### Computed minimum direct gap and ionisation energy for films with (100) faces

The table lists the minimum direct gap and ionisation energy of 7 films with (100) faces, calculated with HSE06@PBE in GPAW. The calculations were performed on structures relaxed beforehand with LDA.

```
crystal,crystal structure,film,minimum direct gap (eV),ionisation energy (eV)
RbGaF4(100),I-4m2,11.1 Å,7.522,10.3
TaAlO4(100),I-4m2,3.8 Å,6.424,8.9
Ga3InO6(100),–,"12 Å, In at the surface",3.869,7.8
LiAgS(100),Cmcm,6.8 Å,3.183,5.7
Ga3AsP2(100),I-4m2,3.9 Å,2.529,5.7
In3AsP2(100),Imm2,4.2 Å,2.327,5.6
B3SbAs2(100),Imm2,6.9 Å,1.375,5.5
```

Ionisation energy and minimum direct gap are positively correlated in this set: crystals whose ionisation energy is higher mostly have a larger minimum direct gap. The 3 crystals that contain arsenic have a mean ionisation energy of 5.6 eV, compared with 8.2 eV for the others. The highest ionisation energy in the table belongs to RbGaF4(100) (10.3 eV), the lowest ionisation energy to B3SbAs2(100) (5.5 eV).